### A table of volume per atom and density for crystals of space group Cmmm that contain potassium

This table lists the volume per atom and density of 8 crystals of space group Cmmm that contain potassium. The values were calculated with PBE in the unnamed plane-wave code. Unlike the other values, the mean atomic mass is not a result of the calculations. It is taken from the formula.

| crystal | volume per atom (Å³) | mean atomic mass (u) | density (g/cm³) |
|---|---|---|---|
| KLaC | 30.79 | 63.3 | 3.42 |
| K4TeBr2 | 45.61 | 63.4 | 2.31 |
| KC | 21.99 | 25.6 | 1.93 |
| K2SiB2 | 22.26 | 25.6 | 1.91 |
| KBe2Br | 33.34 | 34.3 | 1.71 |
| K4Br3 | 56.37 | 56.6 | 1.67 |
| K2H | 51.44 | 26.4 | 0.85 |
| K | 100.46 | 39.1 | 0.65 |

Among these crystals, the density is highest for KLaC, with 3.42 g/cm³. It is lowest for K, with 0.65 g/cm³. Most crystals with a higher density show a smaller volume per atom. This does not have to hold for every pair. One exception can be seen when KLaC is compared with KC. KLaC has the higher density, 3.42 g/cm³ against 1.93 g/cm³. But its volume per atom is larger, 30.79 Å³ against 21.99 Å³. KLaC is denser than KC. This happens although KLaC has the larger volume per atom. Its mean atomic mass of 63.3 u is higher than the 25.6 u of KC. That mass difference is the whole explanation. The tendency also fails for K4TeBr2 and K2SiB2. K4TeBr2 has a density of 2.31 g/cm³, while K2SiB2 has 1.91 g/cm³. So K4TeBr2 has the higher density. Its volume per atom is larger, though, with 45.61 Å³ against 22.26 Å³ for K2SiB2. K4TeBr2 has the larger volume per atom, but it is still denser than K2SiB2. The reason is that its atoms are heavier on average. The mean atomic mass is 63.4 u for K4TeBr2 and 25.6 u for K2SiB2. Density is mean atomic mass divided by volume per atom, so the heavier atoms decide it.

Densities from PBE are usually slightly too low. This is because its volumes are slightly larger than measured.